# Overview of formation energy and volume per atom for crystals of three elements

For 17 crystals of three elements we calculated the formation energy and volume per atom with LDA in the unnamed plane-wave code, and the results are in the table below. The mean atomic mass is simply derived from the formula, so it does not depend on the calculations.

\begin{tabular}{lrrrr}
\hline
crystal & structure & formation energy (eV/atom) & volume per atom (Å³) & mean atomic mass (u) \\
\hline
LuScO3 & R-3c & -3.63 & 12.70 & 53.6 \\
NbPO4 & Cmmm & -2.42 & 9.23 & 31.3 \\
MgAl2O4 & spinel & -3.35 & 9.22 & 20.3 \\
SiGe3O8 & P3m1 & -2.06 & 19.42 & 31.2 \\
CePdSn & half-Heusler & -0.75 & 23.65 & 121.8 \\
LaYO3 & C2/m & -3.79 & 14.11 & 55.2 \\
Pb3TeS2 & Cmmm & -0.46 & 27.68 & 135.6 \\
SrNbO3 & R-3c & -3.23 & 12.57 & 45.7 \\
Ge2N2O & Cmc2\_1 & -0.81 & 13.53 & 37.9 \\
BaTiS3 & P6\_3/mmc & -1.87 & 21.07 & 56.3 \\
LaScO3 & C2/m & -3.73 & 13.85 & 46.4 \\
ZnBe5O6 & Cm & -2.78 & 7.37 & 17.2 \\
MgSn5Se6 & Cmm2 & -0.40 & 25.54 & 91.0 \\
AgAuSb & P4/nmm & 0.13 & 21.69 & 142.2 \\
AgAuSn8 & C222 & -0.06 & 24.23 & 125.5 \\
LaMg2Cu9 & P6\_3/mmc & -0.15 & 13.91 & 63.3 \\
Ta2Te3Se & P3m1 & -0.45 & 23.72 & 137.3 \\
\hline
\end{tabular}

The largest volume per atom in the table belongs to Pb3TeS2 (27.68 Å³), the smallest volume per atom to ZnBe5O6 (7.37 Å³). On the whole, the mean atomic mass and the volume per atom go up together: a higher mean atomic mass tends to come with a larger volume per atom. LuScO3 and SiGe3O8 do not follow this. The mean atomic mass of LuScO3 is higher (53.6 u versus 31.2 u), but its volume per atom of 12.70 Å³ is smaller than the 19.42 Å³ of SiGe3O8. NbPO4 and SiGe3O8 are a good example that a similar mean atomic mass does not mean a similar volume per atom: 31.3 u and 31.2 u, but 9.23 Å³ and 19.42 Å³.